Listed below are 15 crystals of three elements with their Young's modulus and minimum optical phonon frequency. All values were calculated with r2SCAN+rVV10, using the unnamed plane-wave code.

| crystal | structure | Young's modulus (GPa) | min. optical phonon at Γ (cm⁻¹) |
|---|---|---|---|
| YSc2N3 | P-3m1 | 359.99 | 152 |
| NaAgSe | P4/nmm | 52.26 | 53 |
| Be3CoO4 | I-42m | 273.81 | 258 |
| W3MoO8 | P-6m2 | 169.25 | 17 |
| GaInS2 | P6_3mc | 49.21 | 22 |
| MgBe3O4 | I-42m | 270.36 | 352 |
| PtSnS4 | P-3m1 | 67.38 | 28 |
| ReTeS | R3m | 51.33 | 114 |
| SnPb2I6 | P-3m1 | 18.64 | 13 |
| Al3As2P | P3m1 | 117.75 | 72 |
| MgPbO3 | R3c | 188.80 | 134 |
| ZrPdS4 | P2/m | 55.33 | -77 |
| ScTaO4 | Pnc2 | 208.40 | 139 |
| Ca4Sb2O | I4/mmm | 92.88 | 84 |
| Al3As2P | Imm2 | 117.90 | 102 |

On the whole, the minimum optical phonon frequency is higher where the Young's modulus is higher. W3MoO8 goes against this. Its Young's modulus is higher than that of ReTeS (169.25 GPa against 51.33 GPa), yet its minimum optical phonon frequency is lower (17 cm⁻¹ against 114 cm⁻¹). The lowest Young's modulus is that of SnPb2I6, 18.64 GPa. The highest is that of YSc2N3, 359.99 GPa.

Imaginary frequencies are given as negative numbers in the table. One such value is enough to show the structure is unstable in this form.